Computed values of ionisation energy, band gap and mean nearest-neighbour distance for films that contain zirconium

For 8 films that contain zirconium, the ionisation energy, band gap and mean nearest-neighbour distance were computed at the PBE level with Quantum ESPRESSO 7.5. The results are collected in the table.

```
crystal         crystal structure                    film  ionisation energy (eV)  band gap (eV)  mean nearest-neighbour distance (Å)
ZrSiO4(001)                I4_1/a                  10.6 Å                    7.37            4.0                                1.742
Na4ZrCO6(100)                  C2                  14.0 Å                    4.42            2.9                                1.825
ZrGeO4(100)                 I-4m2                   7.7 Å                    6.59            2.7                                1.877
ZrTiO4(010)                    Pc                  10.0 Å                    7.16            2.9                                1.896
Zr2HfTiO8(010)               Cmmm                   6.8 Å                    7.30            3.4                                1.963
ZrO2(010)                       –  8 Å, Zr at the surface                    3.71            2.0                                2.030
ZrHfO4(110)                I4_1/a                   5.4 Å                    5.47            2.9                                2.066
CaZrSb2(11-20)               R-3m                   4.2 Å                    4.57            0.9                                2.898
```

Among the crystals listed, ZrSiO4(001) has the largest band gap, at 4.0 eV, and CaZrSb2(11-20) the smallest, at 0.9 eV. Where the band gap is larger, the ionisation energy is, as a rule, higher too. This tendency is not followed by Na4ZrCO6(100) and ZrGeO4(100). Although Na4ZrCO6(100) has the larger band gap (2.9 eV against 2.7 eV), its ionisation energy is lower (4.42 eV against 6.59 eV).